Ionisation energy, band gap and electron affinity of single layers

For 6 single layers, the ionisation energy, band gap and electron affinity given below were obtained from PBE calculations performed in CP2K 2026.2. Before these calculations, all structures were relaxed with LDA.

```
crystal,ionisation energy (eV),band gap (eV),electron affinity (eV)
ZrSeS,5.86,0.6,5.237
Sb2Te3,4.68,0.8,3.897
Sn2Se3S,6.06,0.8,5.274
Zr2Se3S,5.61,0.4,5.214
SnSeS,6.14,1.0,5.165
ZrHf4S10,6.38,1.2,5.219
```

Crystals with a larger band gap tend to have a higher ionisation energy. Comparing Sb2Te3 with ZrSeS gives a counterexample. The band gap of Sb2Te3 (0.8 eV) exceeds that of ZrSeS (0.6 eV), while the ionisation energy of Sb2Te3 (4.68 eV) is lower than that of ZrSeS (5.86 eV). The smallest band gap in the table is that of Zr2Se3S (0.4 eV), and the largest band gap is that of ZrHf4S10 (1.2 eV).